Films with (001) faces, with computed work function and net spin moment per atom

The table below lists the work function and net spin moment per atom of 12 films with (001) faces, as calculated with PBE in VASP 6.6.1. All structures used here had been relaxed beforehand, with PBEsol.

```
crystal         crystal structure                     film  work function (eV)  net moment per atom (μB)
Fe(001)                       bcc                   10.1 Å                3.93                     2.434
FeCo2Ru(001)                    –   8 Å, Ru at the surface                4.89                     1.857
Co(001)                       fcc                    8.7 Å                4.64                     1.697
Fe7Mo2(001)                     –  13 Å, Mo at the surface                4.66                     1.651
CoPt(001)                       –   9 Å, Pt at the surface                5.27                     1.209
CoNiRh2(001)                    –   8 Å, Ni at the surface                4.82                     0.958
Co2Ni2Cu(001)                   –  12 Å, Co at the surface                4.48                     0.915
MnAlGe(001)                P4/nmm                    5.8 Å                4.66                     0.769
MnSi(001)                   P2_13                    8.9 Å                4.25                     0.764
Ni(001)                       fcc                    3.5 Å                5.02                     0.668
CoCu2(001)                 I4/mmm                   22.0 Å                4.58                     0.528
CoNi2CuIr(001)                  –  12 Å, Ir at the surface                5.37                     0.515
```

If the crystals are sorted by work function, the values of net spin moment per atom show no recognisable trend. The largest net spin moment per atom in the table is found for Fe(001), at 2.434 μB, and the smallest net spin moment per atom for CoNi2CuIr(001), at 0.515 μB. With work function values of 4.64 eV and 4.66 eV, Co(001) and MnAlGe(001) are nearly matched, but the net spin moment per atom of Co(001) (1.697 μB) differs clearly from that of MnAlGe(001) (0.769 μB). Averaged over the 3 crystals that contain iron, the net spin moment per atom comes to 1.981 μB, against 0.891 μB for the crystals that do not.